# Crystals that contain indium: minimum direct gaps

The table below lists the minimum direct gaps of 15 crystals that contain indium, calculated with r2SCAN in VASP 6.6.1. The structures used here are those obtained from a relaxation with PBEsol. Unlike the other columns, the mean atomic mass is not obtained from the calculations but from the composition.

```
crystal     structure  minimum direct gap (eV)  mean atomic mass (u)
InCuW2O8         C2/c                    0.832                 56.17
YGaIn2N4       I4/mmm                    0.987                 55.54
InBN2             R3m                    1.142                 38.41
GaInBN3            Cm                    1.631                 39.56
In7As3P4           Cm                    0.677                 82.31
ScZnInC2        P-4m2                    0.879                 49.84
YGa2InO6           R3                    3.299                 43.92
YAl2InN4         P2/m                    2.069                 39.21
YSc4InN6         C2/m                    1.876                 38.97
InBN2            P3m1                    1.116                 38.41
LaLuIn2O6         R32                    3.435                 63.95
AlIn2Sb2As       Imm2                    0.492                 95.84
ZnIn2Te4       spinel                    0.380                115.06
ScAlInN3         P2_1                    3.155                 38.13
AlGa2InAs4         Cm                    0.839                 72.62
```

A higher mean atomic mass generally goes together with a smaller minimum direct gap in this table. Comparing LaLuIn2O6 with InBN2 (P3m1) gives a counterexample. The mean atomic mass is higher for LaLuIn2O6 (63.95 u against 38.41 u), while the minimum direct gap is larger (3.435 eV against 1.116 eV).